### Calculated surface energy and work function for films with (11-20) faces

I ran PBEsol calculations in GPAW for 12 films with (11-20) faces and collected their surface energy and work function in the table below.

```
crystal          crystal structure    film  surface energy (J/m²)  work function (eV)
HfC(11-20)                  P6_3mc   9.5 Å                   2.14               3.220
LuB2(11-20)                 P6/mmm   6.4 Å                   2.87               3.593
BaSn5(11-20)                P6/mmm   8.0 Å                   0.56               3.730
ZrNbN2(11-20)                P-6m2   9.1 Å                   2.70               3.836
NbAlN2(11-20)                 R-3m   5.8 Å                   3.01               3.965
CdSn2As2(11-20)               R-3m   6.1 Å                   0.65               4.199
TiAs(11-20)               P6_3/mmc   9.0 Å                   1.64               4.269
CoRh(11-20)                   R-3m   3.9 Å                   2.65               4.411
TaN(11-20)                 WC type  10.2 Å                   3.48               4.481
TaWMoP3(11-20)                P3m1   9.7 Å                   2.72               4.503
AgPd2Sn2(11-20)               P3m1   4.4 Å                   0.95               4.635
Fe3Ge2(11-20)                P-6m2   5.9 Å                   1.85               4.793
```

There is no clear tendency linking surface energy and work function among these entries. The surface energy ranges from 0.56 J/m² for BaSn5(11-20) to 3.48 J/m² for TaN(11-20). Among the entries, 3 crystals contain tin. Their mean surface energy is 0.72 J/m², while the others average 2.56 J/m².